**Calculated work function and density of states near the Fermi level of sheets that contain selenium**

Listed here are 7 sheets that contain selenium with their work function and density of states near the Fermi level. The values come from calculations with optB88-vdW, run in VASP 6.6.1. The geometries used here come from an earlier relaxation with PBE+D3(BJ).

```
crystal          form  work function (eV)  DOS within 0.2 eV of the Fermi level (states/eV per atom)
ZrSnSe4  single layer                 6.0                                                       0.22
TiSnSe4      2 layers                 5.9                                                       0.23
VSnSe4       2 layers                 5.7                                                       0.49
TiSeS        2 layers                 5.6                                                       0.24
VSe2     single layer                 5.2                                                       0.60
HfTaSe4      4 layers                 5.1                                                       0.38
TaSe2        4 layers                 5.0                                                       0.51
```

- The density of states near the Fermi level and the work function mostly move in opposite directions in this table.
- Compared with TiSeS, VSnSe4 has a higher density of states near the Fermi level, 0.49 states/eV per atom against 0.24 states/eV per atom. Even so, its work function of 5.7 eV is larger than that of TiSeS, 5.6 eV.
- Averaged over the 3 crystals that contain tin, the work function is 5.9 eV, against 5.2 eV for the rest.